For 13 crystals of space group P4/nmm, the c-axis Drude plasma energy and basal-plane product of resistivity and mean free path were computed with PBEsol using VASP 6.6.1, and the results are collected in the following table.

| crystal | c-axis Drude plasma energy (eV) | basal-plane product of resistivity and mean free path (×10⁻¹⁶ Ω m²) |
|---|---|---|
| WSiGe | 3.14 | 49.5 |
| CuW | 3.78 | 10.4 |
| ZrIn | 3.92 | 8.1 |
| ZrTiSi | 2.83 | 10.0 |
| VCr | 6.98 | 5.6 |
| ZrGeSb | 2.32 | 13.6 |
| AgAu | 8.27 | 8.3 |
| CoRu | 6.58 | 3.8 |
| CoRh | 5.73 | 4.6 |
| ZrCu | 4.53 | 9.4 |
| NbV | 7.13 | 4.3 |
| ScHfSn | 1.71 | 14.5 |
| GaBi | 3.50 | 21.7 |

- An inverse relation between basal-plane product of resistivity and mean free path and c-axis Drude plasma energy is observed: a larger basal-plane product of resistivity and mean free path mostly goes with a lower c-axis Drude plasma energy.
- This does not hold for AgAu compared with CoRu. With a larger basal-plane product of resistivity and mean free path, 8.3 ×10⁻¹⁶ Ω m² versus 3.8 ×10⁻¹⁶ Ω m², AgAu nonetheless has a higher c-axis Drude plasma energy, 8.27 eV versus 6.58 eV.
- A further exception is found for WSiGe and ZrGeSb: WSiGe has the larger basal-plane product of resistivity and mean free path (49.5 ×10⁻¹⁶ Ω m² against 13.6 ×10⁻¹⁶ Ω m²), yet its c-axis Drude plasma energy is higher than that of ZrGeSb (3.14 eV against 2.32 eV).
- The lowest c-axis Drude plasma energy was calculated for ScHfSn, 1.71 eV, whereas AgAu reaches the highest c-axis Drude plasma energy in the set, 8.27 eV.